Listed below are the transverse speed of sound and elastic constant C13 of 17 crystals of space group R3m that contain cobalt, as calculated in MACE with MACE-MPA-0.

\begin{tabular}{lrr}
\hline
crystal & transverse speed of sound (km/s) & C13 (GPa) \\
\hline
TiCoSi2Ge2 & 3.211 & 81 \\
TaNb2AlCo8 & 2.712 & 167 \\
Co2NiPt & 2.818 & 119 \\
TiAl2Co & 2.002 & 81 \\
Ta2Co9W & 3.032 & 146 \\
Zr2CoAuSn2 & 2.496 & 82 \\
Fe2Co2Pd & 2.533 & 94 \\
HfCoSi2Ge2 & 2.723 & 89 \\
Al2CoCu & 2.876 & 81 \\
Co2Ni2PtSi10 & 2.898 & 134 \\
Fe2Co2Pt & 2.482 & 104 \\
TiTaNb2Co8 & 2.737 & 167 \\
TiTa2Co9 & 2.957 & 134 \\
Ti3NbCo8 & 2.929 & 142 \\
ZrCoSi2Ge2 & 3.102 & 85 \\
CdCoO2 & 1.917 & 84 \\
Mn2CoNiSb2 & 2.841 & 64 \\
\hline
\end{tabular}

The transverse speed of sound ranges from 1.917 km/s for CdCoO2 to 3.211 km/s for TiCoSi2Ge2. Within this table, the transverse speed of sound and the elastic constant C13 show no clear relation to each other. In the sequence TiCoSi2Ge2 3.211 km/s, ZrCoSi2Ge2 3.102 km/s, HfCoSi2Ge2 2.723 km/s, where only one element changes down a group, each step brings a fall in the transverse speed of sound. Separating the 3 crystals that contain germanium from the remainder gives mean values of the transverse speed of sound of 3.012 km/s and 2.659 km/s, respectively. In transverse speed of sound, TaNb2AlCo8 and HfCoSi2Ge2 are almost equal, at 2.712 km/s and 2.723 km/s. In elastic constant C13, by contrast, they differ distinctly, at 167 GPa and 89 GPa.